## Computed density, elastic constant C12, minimum direct gap and heat capacity at 300 K in crystals of space group R-3m

For 13 crystals of space group R-3m, the density, elastic constant C12, minimum direct gap and heat capacity at 300 K were calculated with PBEsol in VASP 6.6.1, and the results are collected in the table.

| crystal | density (g/cm³) | C12 (GPa) | minimum direct gap (eV) | isobaric heat capacity at 300 K (J/(K·mol of atoms)) |
|---|---|---|---|---|
| K4CdAs2 | 2.6 | 9.3 | 0.74 | 25 |
| CaMgO2 | 3.5 | 81.7 | 4.33 | 20 |
| Ba2NCl | 5.0 | 31.1 | 0.90 | 24 |
| Ba2PCl | 4.2 | 19.9 | 1.04 | 25 |
| KLaTe2 | 4.8 | 15.3 | 2.03 | 25 |
| Ca2PBr | 3.0 | 23.1 | 1.70 | 24 |
| CsYTe2 | 5.2 | 14.6 | 1.85 | 25 |
| CdPb3S4 | 7.4 | 49.3 | 0.51 | 25 |
| B | 2.5 | 113.2 | 1.67 | 11 |
| NaYO2 | 4.4 | 62.5 | 4.37 | 22 |
| NaGaSe2 | 4.9 | 39.2 | 0.87 | 25 |
| NaBiSe2 | 6.1 | 23.0 | 1.22 | 25 |
| Y2ScAlN4 | 5.3 | 127.0 | 1.18 | 20 |

- There is a tendency for the heat capacity at 300 K to be lower where the elastic constant C12 is higher.
- One counterexample is CdPb3S4, whose elastic constant C12 of 49.3 GPa is higher than that of Ca2PBr (23.1 GPa), although its heat capacity at 300 K, 25 J/(K·mol of atoms), is higher than the 24 J/(K·mol of atoms) of Ca2PBr.
- The highest elastic constant C12 in the table belongs to Y2ScAlN4 (127.0 GPa), the lowest to K4CdAs2 (9.3 GPa).